Calculated longitudinal speed of sound and elastic constant C13 of crystals of space group I4mm

The table below lists 11 crystals of space group I4mm with their longitudinal speed of sound and elastic constant C13. All values were calculated with PBEsol in the unnamed plane-wave code.

| crystal | longitudinal speed of sound (km/s) | C13 (GPa) |
|---|---|---|
| BaCa3Sb2O | 4.13 | 24.7 |
| BaGa3Cu | 4.02 | 50.1 |
| CaZn3Ga | 4.27 | 55.1 |
| SrPdGe3 | 4.34 | 63.8 |
| Ti3NbGe2 | 5.97 | 92.3 |
| Ti3TaGe2 | 5.44 | 98.6 |
| Zr2NbCN2 | 8.16 | 111.6 |
| Ti2NbCN2 | 9.41 | 118.4 |
| ZrTiVN3 | 8.74 | 128.7 |
| HfNbVN3 | 6.73 | 134.6 |
| AlCuRu | 5.81 | 171.2 |

The highest elastic constant C13 in the table belongs to AlCuRu (171.2 GPa). The lowest elastic constant C13 belongs to BaCa3Sb2O (24.7 GPa). If you compare pairs of crystals, the one with the higher elastic constant C13 mostly also has the higher longitudinal speed of sound. Compare AlCuRu with Zr2NbCN2: AlCuRu has a higher elastic constant C13 (171.2 GPa versus 111.6 GPa), and still its longitudinal speed of sound of 5.81 km/s is lower than the 8.16 km/s of Zr2NbCN2. Likewise, HfNbVN3 and Ti2NbCN2 do not follow the pattern. Although the elastic constant C13 of HfNbVN3 (134.6 GPa) is higher than that of Ti2NbCN2 (118.4 GPa), the longitudinal speed of sound of HfNbVN3 (6.73 km/s) is lower than that of Ti2NbCN2 (9.41 km/s). The mean elastic constant C13 is 123.3 GPa for the 4 crystals that contain nitrogen and 79.4 GPa for all others.